Calculated values of the mean nearest-neighbour distance, formation energy and density for 10 crystals of two elements are collected in the table. The calculations used PET-MAD-S 1.6 in UPET 0.3.1.

```
crystal,structure,mean nearest-neighbour distance (Å),formation energy (eV/atom),density (g/cm³)
AgSn,P4mm,2.974,0.13,8.63
ZrTi,P-3m1,2.959,0.06,5.61
ThS2,Pnma,2.857,-2.38,7.37
Li7Sn2,Cmmm,2.729,-0.42,2.99
ZnPd3,P6_3/mmc,2.719,-0.35,11.02
ThGe2,I4_1/amd,2.719,-0.55,9.29
Si3Sb4,I-43d,2.622,0.36,4.89
SiGe2,P-6m2,2.406,0.02,4.39
Hf4N3,I4/mmm,2.244,-1.69,13.57
Sn3N4,P6_3/m,2.034,0.20,5.84
```

At the top of the range of mean nearest-neighbour distance is AgSn with 2.974 Å. At the bottom is Sn3N4 with 2.034 Å. No clear connection between mean nearest-neighbour distance and formation energy appears among the crystals listed.